Here are 10 crystals that contain lanthanum. We calculated their formation energy and band gap with LDA, using VASP. One column doesn't come from the calculations: the mean atomic mass. You get that from the formula.

| crystal | formation energy (eV/atom) | mean atomic mass (u) | band gap (eV) |
|---|---|---|---|
| La2ScV (Pmm2) | 0.4979 | 93.43 | 0.00 |
| La2Sc2InN5 (C2/m) | -1.4483 | 55.26 | 0.26 |
| LaY3Se4 (Pm-3m) | -1.9139 | 90.19 | 0.00 |
| La2BrNF2 (P-6m2) | -2.9897 | 68.29 | 1.60 |
| LaYTa2O8 (C2) | -3.6359 | 59.81 | 3.98 |
| La2LuNbO7 (Ama2) | -3.7156 | 59.79 | 2.86 |
| LaLuAl2O6 (I-42m) | -3.7160 | 46.38 | 3.74 |
| La2LuAlO6 (R-3) | -3.7742 | 57.58 | 4.19 |
| LaAlO3 (cubic perovskite) | -3.7834 | 42.78 | 3.48 |
| LaYO3 (P2_1/m) | -3.8744 | 55.16 | 3.90 |

Average the band gap over the 6 crystals that contain oxygen. You get 3.69 eV. Over the rest, 0.47 eV. Put the band gap next to the formation energy. Mostly, when one goes up, the other goes down. But look at LaYTa2O8 and LaAlO3. LaYTa2O8 has the larger band gap, 3.98 eV against 3.48 eV. Yet its formation energy is higher: -3.6359 eV/atom against -3.7834 eV/atom. These results say nothing about whether the crystals can be made. Some of them have only been proposed on paper.